Defect formation energy and maximum atomic spin moment of point defects in crystals that contain silicon

The table below lists the defect formation energy and maximum atomic spin moment of 13 point defects in crystals that contain silicon, all calculated with PBE in SIESTA 5.4.2.

| crystal | crystal structure | defect | defect formation energy (eV) | max. spin moment of an atom (μB) |
|---|---|---|---|---|
| Ru4Si3Ge | R3 | Ru-on-Ge antisite, cell of 32 atoms | 1.9 | 0.00 |
| SiGe11 | Cm | Ge vacancy (site 5 of 11), cell of 23 atoms | 2.6 | 0.00 |
| Si7Ge2Sn | R3m | Ge vacancy (next to 4 Si), cell of 29 atoms | 2.9 | 0.02 |
| Si13Ge | R3m | Si vacancy (site 2 of 13), cell of 41 atoms | 3.3 | 0.02 |
| Mg2SiO4 | spinel | Mg vacancy, cell of 55 atoms | 7.9 | 0.23 |
| ZnSiO3 | Imm2 | Zn vacancy, cell of 29 atoms | 4.9 | 0.31 |
| Si2CN4 | Aea2 | N vacancy (3-fold site), cell of 27 atoms | 4.9 | 0.33 |
| SiC | zinc blende | Si vacancy, cell of 31 atoms | 7.3 | 0.40 |
| Si5GeN8 | I-4 | Si vacancy (site 2 of 2), cell of 27 atoms | 9.8 | 0.69 |
| Si3Ge3N8 | Pm | Ge vacancy (site 3 of 3), cell of 27 atoms | 8.3 | 0.77 |
| Si3GeSn2N8 | Pm | Si vacancy (site 2 of 3), cell of 27 atoms | 10.3 | 0.79 |
| SiO2 | P3_121 | Si vacancy, cell of 26 atoms | 15.1 | 0.90 |
| TiPtSi | half-Heusler | Ti-on-Pt antisite, cell of 24 atoms | 4.8 | 1.32 |

As a rule of thumb for this table, a larger maximum atomic spin moment goes along with a higher defect formation energy, though not in every case. One exception to this is the Ti-on-Pt antisite in TiPtSi, which has a larger maximum atomic spin moment than the Mg vacancy in Mg2SiO4 (1.32 μB against 0.23 μB), yet its defect formation energy of 4.8 eV is lower than the 7.9 eV of the Mg vacancy in Mg2SiO4. These energies describe neutral defects, where atoms are exchanged with the pure elements.